A table of distance to the site's neighbours and change in volume per atom for cadmium-doped crystals

For 10 cadmium-doped crystals, the distance to the site's neighbours and change in volume per atom were calculated with PET-OMat-S, using UPET. The results are gathered in the table below.

| crystal | crystal structure | defect | mean distance to neighbours (Å) | change in volume (%) |
|---|---|---|---|---|
| GaAlN2 | Cm | Cd-doped, cell of 36 atoms | 2.2022 | 2.88 |
| GaAs | zinc blende | Cd-doped, cell of 32 atoms | 2.6187 | 1.16 |
| In2SbP | P3m1 | Cd-doped, cell of 36 atoms | 2.7315 | -0.46 |
| Al3GaO6 | Cm | Cd-doped, cell of 40 atoms | 2.1065 | 3.58 |
| ZnIn2Se4 | I-4 | Cd-doped, −1% biaxial strain in the (001) plane, cell of 35 atoms | 2.6815 | 0.17 |
| LuAl3 | P6_3/mmc | Cd-doped, cell of 24 atoms | 3.0172 | 1.31 |
| Al2In3As4P | R3m | Cd-doped, cell of 30 atoms | 2.6783 | 1.29 |
| HfSiO4 | I4_1/amd | Cd-doped, cell of 36 atoms | 2.3370 | 2.02 |
| MgAg | P4/mmm | Cd-doped, +1.5% biaxial strain in the (001) plane, cell of 32 atoms | 3.1223 | 0.56 |
| AlGa4InP6 | R3 | Cd-doped, cell of 24 atoms | 2.5332 | 1.90 |

The change in volume per atom of Cd-doped Al3GaO6, 3.58 %, is the largest in the table, while that of Cd-doped In2SbP, -0.46 %, is the smallest. The distance to the site's neighbours and the change in volume per atom tend to move in opposite directions: where the distance to the site's neighbours is larger, the change in volume per atom is mostly smaller. We should not read too much into this tendency. For Cd-doped LuAl3 the distance to the site's neighbours is 3.0172 Å and for Cd-doped GaAs it is 2.6187 Å, so Cd-doped LuAl3 has the larger distance to the site's neighbours. Its change in volume per atom, however, is larger, at 1.31 % against 1.16 %. The tendency does not hold for Cd-doped MgAg and Cd-doped In2SbP either. Of the two, Cd-doped MgAg has the larger distance to the site's neighbours, 3.1223 Å against 2.7315 Å for Cd-doped In2SbP, while its change in volume per atom, 0.56 %, is larger than the -0.46 % found for Cd-doped In2SbP. Among the crystals, 4 contain gallium. Their mean change in volume per atom is 2.38 %, against 0.82 % for the other crystals.